### Computed maximum atomic spin moment and density of states near the Fermi level of selected crystals that contain nitrogen

Below are the maximum atomic spin moment and density of states near the Fermi level of 7 crystals that contain nitrogen, each obtained from an LDA calculation in FLEUR. Structures: relaxed with PBEsol before these calculations.

| crystal | max. spin moment of an atom (μB) | DOS within 0.2 eV of the Fermi level (states/eV per atom) |
|---|---|---|
| CrN (rock salt) | 1.3 | 0.93 |
| ZrHfV2N4 (P4/mmm) | 0.0 | 0.75 |
| Hf2TiCrN4 (Pmm2) | 1.8 | 0.40 |
| DyYN2 (P4/mmm) | 4.9 | 3.15 |
| CrW2CN2 (Imm2) | 2.0 | 0.54 |
| TiVN2 (P-3m1) | 0.0 | 0.79 |
| PrN (rock salt) | 1.6 | 3.80 |

The highest density of states near the Fermi level belongs to PrN, at 3.80 states/eV per atom. The lowest density of states near the Fermi level belongs to Hf2TiCrN4, at 0.40 states/eV per atom. No clear relation between the maximum atomic spin moment and the density of states near the Fermi level is seen in this table. The mean density of states near the Fermi level is 0.62 states/eV per atom among the 3 crystals that contain chromium and 2.12 states/eV per atom among the others.